**Crystals of space group Amm2: density and Poisson's ratio**

The table lists the density and Poisson's ratio of 8 crystals of space group Amm2. The values were calculated with PET-OMat-S in UPET.

```
crystal      density (g/cm³)  Poisson's ratio
Fe7Ni2W                 9.73            0.337
Co5Pd                   9.51            0.292
Hf2Co4Si3Ge             9.12            0.284
TaNb4C5                 8.68            0.356
FeCuBC                  6.97            0.333
Sc2Zr4GaTe2             6.57            0.282
In4SbAsP2               5.02            0.273
TiAl4Ni                 4.04            0.245
```

The Poisson's ratio and the density tend to rise together. A higher Poisson's ratio usually goes with a higher density. TaNb4C5 goes against this tendency when set beside Co5Pd. Its Poisson's ratio is higher (0.356 against 0.292). Its density is lower (8.68 g/cm³ against 9.51 g/cm³). The Poisson's ratio of Fe7Ni2W and FeCuBC is nearly the same (0.337 and 0.333). Their density values, 9.73 g/cm³ and 6.97 g/cm³, are clearly apart.